# Calculated volume per atom and density for crystals of space group P4mm

The table below covers 19 crystals of space group P4mm. The volume per atom and density in it were calculated with LDA, using CP2K. The mean atomic mass isn't something we calculated. It follows directly from the formula.

| crystal | mean atomic mass (u) | volume per atom (Å³) | density (g/cm³) |
|---|---|---|---|
| MgPbO2 | 66 | 16.727 | 6.5 |
| ZrTiSn2O6 | 47 | 12.952 | 6.1 |
| ScInPI | 79 | 28.585 | 4.6 |
| In2SbAs | 107 | 25.114 | 7.0 |
| Ti2InAg | 80 | 17.156 | 7.7 |
| Mg2Tl3As3 | 111 | 22.660 | 8.1 |
| ZrTiGe2O6 | 38 | 12.452 | 5.1 |
| ZrTiPb2O6 | 65 | 13.010 | 8.3 |
| Cd8Te2Se3S3 | 93 | 22.476 | 6.9 |
| SnPb3Se4 | 132 | 26.652 | 8.2 |
| CsTi2PC | 54 | 23.058 | 3.9 |
| Y2ScAlN4 | 38 | 12.074 | 5.3 |
| Ti2CuAg | 67 | 14.706 | 7.5 |
| CuSbI2F2 | 80 | 21.686 | 6.1 |
| In2SbP | 96 | 24.355 | 6.5 |
| ZnGeO2 | 43 | 13.904 | 5.1 |
| AlIn4Sb4P | 100 | 25.932 | 6.4 |
| Mg2In3As3 | 77 | 21.387 | 6.0 |
| Ga2BiSb | 118 | 24.946 | 7.8 |

There's a tendency here. Where the mean atomic mass is higher, the volume per atom is usually larger as well. If you compare Mg2Tl3As3 with ScInPI, it goes against the trend. Mg2Tl3As3 has the higher mean atomic mass (111 u against 79 u), and still its volume per atom (22.660 Å³) is smaller than that of ScInPI (28.585 Å³). If you look at ScInPI and Ti2InAg, the mean atomic mass is close, 79 u versus 80 u, but the volume per atom is 28.585 Å³ versus 17.156 Å³, which is a clear difference. For volume per atom, the two ends are ScInPI at 28.585 Å³ and Y2ScAlN4 at 12.074 Å³.